### Table of volume per atom and Fermi velocity: crystals of two elements

The table below lists the volume per atom and Fermi velocity of 14 crystals of two elements, all calculated with PBEsol in ABINIT.

```
crystal    structure  volume per atom (Å³)  mean Fermi velocity (×10⁵ m/s)
TiSi2       fluorite                 16.89                           3.139
TaGe     zinc blende                 24.15                           3.828
V3W            Fm-3m                 13.61                           4.447
Cs3Rb          Fm-3m                101.62                           4.472
LaH2        fluorite                 14.58                           5.072
BePd       CsCl type                 10.96                           6.028
YIn3      Cu3Au type                 23.82                           7.269
NbW3            Cmmm                 16.08                           7.460
MnAu2         I4/mmm                 16.07                           8.092
PtSn2       fluorite                 22.44                           9.017
PtSn       NiAs type                 20.03                           9.642
NaBi          P4/mmm                 27.95                          10.168
SiPb           I-4m2                 23.48                          11.948
ZnAl            Cmmm                 15.86                          13.441
```

Of all entries, BePd has the smallest volume per atom and Cs3Rb the largest, at 10.96 Å³ and 101.62 Å³ respectively. The volume per atom does not follow the Fermi velocity in any obvious pattern within this set. V3W and Cs3Rb have nearly the same Fermi velocity (4.447 ×10⁵ m/s and 4.472 ×10⁵ m/s), but their volumes per atom clearly differ: 13.61 Å³ against 101.62 Å³.